# Crystals that contain lead: mean nearest-neighbour distance, minimum optical phonon frequency, density of states near the Fermi level and density

The table lists the mean nearest-neighbour distance, minimum optical phonon frequency, density of states near the Fermi level and density of 13 crystals that contain lead, all calculated with PBEsol in CP2K.

```
crystal           structure  mean nearest-neighbour distance (Å)  min. optical phonon at Γ (cm⁻¹)  DOS within 0.2 eV of the Fermi level (states/eV per atom)  density (g/cm³)
V3Pb                  Pm-3n                                2.566                             61.2                                                       1.54              9.7
AlPb2PS6              Fm-3m                                2.499                           -153.5                                                       0.65              5.5
Ga2PbTe4              I-4m2                                2.787                            -83.2                                                       0.64              6.6
LiPb                  Fd-3m                                3.224                             80.0                                                       0.42              6.9
YPb2PS6               Fm-3m                                2.498                           -158.4                                                       0.42              5.4
TaPbSe2               P-6m2                                2.704                             21.4                                                       0.42              9.4
SiPb3                  P3m1                                2.806                             11.4                                                       0.38              7.3
LaIrPb3                I4mm                                2.836                             39.8                                                       0.35             11.3
SrPbO3     cubic perovskite                                2.328                            -85.7                                                       0.31              7.2
SiPb3                 P-4m2                                2.835                             10.9                                                       0.26              7.3
PdPb2O3                Immm                                2.218                           -173.8                                                       0.16              9.8
Ge2SnPb               P-4m2                                2.723                             34.0                                                       0.13              6.2
SrGe2PbO6            P4/mmm                                2.098                           -101.3                                                       0.03              7.6
```

The minimum optical phonon frequency ranges from -173.8 cm⁻¹ for PdPb2O3 to 80.0 cm⁻¹ for LiPb. Crystals with a larger mean nearest-neighbour distance mostly have a higher minimum optical phonon frequency as well. With a mean nearest-neighbour distance of 2.835 Å, SiPb3 (P-4m2) exceeds V3Pb (2.566 Å) in this respect, yet the minimum optical phonon frequency of SiPb3 (P-4m2), 10.9 cm⁻¹, is lower than that of V3Pb, 61.2 cm⁻¹. For reading the table: a negative phonon frequency represents an imaginary one. The presence of such a frequency means the structure is not stable in this form.